## Work function and density of states near the Fermi level for a set of films that contain carbon

Using CP2K with rev-vdW-DF2, we obtained the work function and density of states near the Fermi level of 15 films that contain carbon, listed below. We used structures previously relaxed at the PBEsol level.

| crystal | crystal structure | film | work function (eV) | DOS within 0.2 eV of the Fermi level (states/eV per atom) |
|---|---|---|---|---|
| Ge5C3(010) | Cm | 8.4 Å | 4.49 | 0.2 |
| HfTaNbC3(010) | Imm2 | 9.0 Å | 3.84 | 0.2 |
| Si2GeSnC2(100) | Imm2 | 9.3 Å | 4.50 | 0.2 |
| Si2C(10-10) | P-3m1 | 8.3 Å | 4.95 | 0.3 |
| Zr4TaC5(110) | I4/mmm | 4.6 Å | 3.38 | 0.3 |
| MoSi3C4(11-20) | P3m1 | 7.7 Å | 4.94 | 0.3 |
| ZrHfCN(11-20) | R3m | 4.9 Å | 3.69 | 0.4 |
| Si3Ge2C(100) | I-4m2 | 5.4 Å | 5.15 | 0.4 |
| Ge2SnPb2C(100) | I-4m2 | 6.2 Å | 3.97 | 0.4 |
| Ta3CN2(010) | Amm2 | 9.1 Å | 4.72 | 0.5 |
| ZrVC2(001) | – | 8 Å, Zr at the surface | 4.61 | 0.5 |
| YNi2B2C(100) | I4/mmm | 3.5 Å | 4.56 | 0.5 |
| Ta3WC2(10-10) | – | 11 Å, W at the surface | 4.27 | 0.6 |
| Ta3MoC2(10-10) | – | 11 Å, Mo at the surface | 3.91 | 0.6 |
| Ti2CN(10-10) | R-3m | 5.2 Å | 4.20 | 0.6 |

The work function does not follow the density of states near the Fermi level in any obvious way here. The mean work function comes to 4.88 eV across the 4 crystals that contain silicon, and to 4.15 eV across the others. Si3Ge2C(100) shows the largest work function in the table, at 5.15 eV, while Zr4TaC5(110) shows the smallest, at 3.38 eV.